# Debye temperature and band gap across crystals that contain strontium

Debye temperature and band gap, calculated with r2SCAN in GPAW 26.7.0, for 17 crystals that contain strontium. Values are below. Mean atomic mass was taken from the chemical formula. No calculation involved.

| crystal | structure | elastic Debye temperature (K) | band gap (eV) | mean atomic mass (u) |
|---|---|---|---|---|
| BaSrPb4 | P2/m | 146.69 | 0.0 | 175.62 |
| SrHg | CsCl type | 159.38 | 0.0 | 144.11 |
| SrSi2 | P4_132 | 371.14 | 0.0 | 47.93 |
| SrGa2 | P6/mmm | 301.40 | 0.0 | 75.69 |
| SrPd2 | cubic Laves | 252.04 | 0.0 | 100.15 |
| SrPt2 | cubic Laves | 247.43 | 0.0 | 159.26 |
| SrPb2 | CdI2 type | 145.31 | 0.0 | 167.34 |
| Sr2Si | antifluorite | 253.03 | 0.5 | 67.78 |
| SrAlGeH | P3m1 | 400.56 | 1.0 | 47.06 |
| SrCa2AsBr3 | P4/mmm | 266.15 | 1.7 | 68.92 |
| Sr2CaAsBr3 | P4/mmm | 247.57 | 1.8 | 75.71 |
| Sr3AsBr3 | Pm-3m | 232.80 | 1.9 | 82.50 |
| SrTe | rock salt | 213.90 | 2.2 | 107.61 |
| SrLi2GeS4 | I-42m | 349.85 | 2.5 | 37.80 |
| BaSr3S4 | Pm-3m | 314.08 | 2.7 | 66.05 |
| NaSrLiGeS4 | I-4 | 299.32 | 2.8 | 39.80 |
| SrCl2 | fluorite | 242.40 | 5.9 | 52.84 |

As mean atomic mass goes up, Debye temperature mostly goes down. A few rows do not fit. Not all pairs follow. For SrGa2, mean atomic mass is 75.69 u and Debye temperature is 301.40 K. For SrCl2, mean atomic mass is 52.84 u and Debye temperature is 242.40 K. So the higher mean atomic mass comes with the higher Debye temperature here. 3 crystals contain germanium. Their mean Debye temperature is 349.91 K. The others average 242.38 K. For Debye temperature, SrAlGeH is at the top with 400.56 K and SrPb2 at the bottom with 145.31 K.